The table below lists the net spin moment per atom outside the frozen 4f shells and formation energy of 10 crystals that contain terbium, calculated with PBE+U in VASP.

```
crystal       structure  net moment per atom, without frozen 4f (μB)  formation energy (eV/atom)
NdEuTbO4           Pnma                                        1.000                      -3.632
Tb2VFeO6         P2_1/c                                        0.300                      -3.088
BaTb2Mn2O7         C2/m                                        0.667                      -3.036
Ba2Tb2Cr4O11       Cmmm                                        0.000                      -2.886
TbNi2O4            Cmcm                                        0.429                      -2.093
TbMn6AgO8            R3                                        0.000                      -1.886
Eu2Tb3CuBi3    P6_3/mcm                                        1.707                      -0.664
Gd2Tb2Ni3           P-3                                        2.134                      -0.290
EuTb2Ni2           C2/m                                        1.452                      -0.261
Eu2Tb3In3      P6_3/mcm                                        0.000                      -0.237
```

In this set, knowing the net spin moment per atom outside the frozen 4f shells of a crystal says little about its formation energy.